We calculate the volume per atom and density of 18 crystals that contain nitrogen with r2SCAN, using the unnamed code, and collect the results in the table below. The formula fixes the mean atomic mass, so this column is not a calculated result. The protocol does not test whether every crystal here can be made. Some are known only from calculations.

| crystal | mean atomic mass (u) | volume per atom (Å³) | density (g/cm³) |
|---|---|---|---|
| W6MoN7 (P-6m2) | 93 | 10.2 | 15.1 |
| Ta2CN (P4/mmm) | 97 | 10.9 | 14.8 |
| ZrW5N6 (P-31m) | 91 | 10.4 | 14.6 |
| Ta3C2N (R32) | 97 | 11.2 | 14.3 |
| W3Mo5N8 (C2/m) | 71 | 10.0 | 11.8 |
| W3Mo5N8 (Pm) | 71 | 10.0 | 11.8 |
| HgSiN2 (P3m1) | 64 | 12.3 | 8.7 |
| HfTi2Nb3C5N (Cm) | 52 | 11.0 | 7.9 |
| Zr3HfTi2N6 (Cm) | 53 | 11.2 | 7.8 |
| ZrTiNbN3 (I4mm) | 46 | 10.9 | 7.0 |
| Sc2Ga5InN8 (P-42m) | 42 | 12.6 | 5.5 |
| ZrTi7N4 (Amm2) | 40 | 12.8 | 5.2 |
| AlGa2InAs3N (Cm) | 65 | 20.7 | 5.2 |
| AlB3As3N (P3m1) | 37 | 13.8 | 4.5 |
| Sc2N (I4_1/amd) | 35 | 16.0 | 3.6 |
| Sc6Al2CN (Fm-3m) | 35 | 17.6 | 3.3 |
| AlN (P4_2/mnm) | 20 | 10.8 | 3.1 |
| Si2N (rutile) | 23 | 22.9 | 1.7 |

The mean volume per atom is 10.2 Å³ among the 4 crystals that contain tungsten and 13.9 Å³ among the others. In most cases a higher density comes with a smaller volume per atom.

A case that does not fit is the comparison of HgSiN2 (density 8.7 g/cm³, volume per atom 12.3 Å³) with AlN (density 3.1 g/cm³, volume per atom 10.8 Å³), where the higher density is accompanied by a larger volume per atom. Although the atoms of HgSiN2 take up more room than those of AlN, HgSiN2 has the higher density. Its mean atomic mass of 64 u exceeds the 20 u of AlN enough to outweigh the larger volume, since density equals mean atomic mass over volume per atom. Another exception concerns Ta2CN and W3Mo5N8 (C2/m). The density of Ta2CN reaches 14.8 g/cm³, while that of W3Mo5N8 (C2/m) is 11.8 g/cm³, but the volume per atom of Ta2CN is larger at 10.9 Å³ compared with 10.0 Å³ for W3Mo5N8 (C2/m). Density is mean atomic mass over volume per atom. For Ta2CN the volume per atom is larger than for W3Mo5N8 (C2/m), but the mean atomic mass is also larger, 97 u against 71 u. This heavier mass makes Ta2CN the denser crystal.